### Point defects in crystals that contain boron: density of states near the Fermi level, distance to the site's neighbours and change in volume per atom

Below are 10 point defects in crystals that contain boron with their density of states near the Fermi level, distance to the site's neighbours and change in volume per atom. All values are calculated: PBEsol, run in the unnamed code.

| crystal | crystal structure | defect | DOS within 0.4 eV of the Fermi level (states/eV per atom) | mean distance to neighbours (Å) | change in volume (%) |
|---|---|---|---|---|---|
| FeCo3B4 | Pm | Ga-doped, cell of 32 atoms | 0.461 | 2.2425 | 1.49 |
| TaB2 | P6/mmm | Hf-doped, cell of 24 atoms | 0.300 | 2.4392 | 0.82 |
| AlB2 | P6/mmm | Si-doped, cell of 24 atoms | 0.129 | 2.3970 | 0.69 |
| Mo3B2 | P4/mbm | Nb-doped, cell of 30 atoms | 0.519 | 2.6272 | 0.60 |
| TiB2 | P6/mmm | 6.25% Nb | 0.159 | 2.3867 | 0.55 |
| MoB2 | R-3m | W-doped, cell of 24 atoms | 0.290 | 2.3287 | 0.06 |
| YB6 | Pm-3m | Ta-doped, cell of 28 atoms | 0.176 | 3.0412 | -0.03 |
| RuB2 | Pmmn | C-doped, cell of 24 atoms | 0.288 | 1.6805 | -0.43 |
| UReB4 | Cmmm | Hf-doped, cell of 24 atoms | 0.622 | 2.7518 | -1.36 |
| ScB2 | P6/mmm | C-doped, cell of 24 atoms | 0.292 | 1.7548 | -1.54 |

- Of all entries, Hf-doped UReB4 has the highest density of states near the Fermi level (0.622 states/eV per atom) and Si-doped AlB2 the lowest (0.129 states/eV per atom).
- There is no obvious link between the density of states near the Fermi level and the distance to the site's neighbours in these data.
- Compare W-doped MoB2 and C-doped ScB2: density of states near the Fermi level 0.290 states/eV per atom and 0.292 states/eV per atom, nearly equal. Distance to the site's neighbours 2.3287 Å and 1.7548 Å, clearly apart.